Values of densities in a set of crystals that contain selenium

We calculated the densities of 10 crystals that contain selenium with MACE-MPA-0, using MACE, and list them in the following table. The mean atomic mass is taken from the formulas. It is not an output of the calculations.

| crystal | structure | mean atomic mass (u) | density (g/cm³) |
|---|---|---|---|
| CdPb3Te2Se2 | R3m | 143.4 | 7.682 |
| TlAg3Se2 | C2/m | 114.3 | 7.626 |
| Sb4TeSeO4 | C2/m | 75.8 | 6.788 |
| CdSnSe2 | P4/mmm | 97.3 | 6.309 |
| Zn3Pb3SeS5 | P3m1 | 88.1 | 5.356 |
| Sc2GeTe2Se2 | Pmm2 | 82.2 | 5.102 |
| MnZnSe2 | P-6m2 | 69.6 | 4.873 |
| Cd4SeS3 | Pmm2 | 78.1 | 4.765 |
| SrMgTeSe | R3m | 79.6 | 4.607 |
| Mg2Mn3AlSe8 | R-3m | 62.3 | 4.483 |

Of all entries, CdPb3Te2Se2 has the highest density, at 7.682 g/cm³, and Mg2Mn3AlSe8 the lowest density, at 4.483 g/cm³. Across the table, a higher mean atomic mass and a higher density generally occur together.

Compared with Sb4TeSeO4, Sc2GeTe2Se2 has a higher mean atomic mass (82.2 u versus 75.8 u) and yet a lower density (5.102 g/cm³ versus 6.788 g/cm³). Sc2GeTe2Se2 is less dense than Sb4TeSeO4 even though its atoms are heavier. The reason is that they take up more room, with a volume per atom of 26.77 Å³ against 18.53 Å³.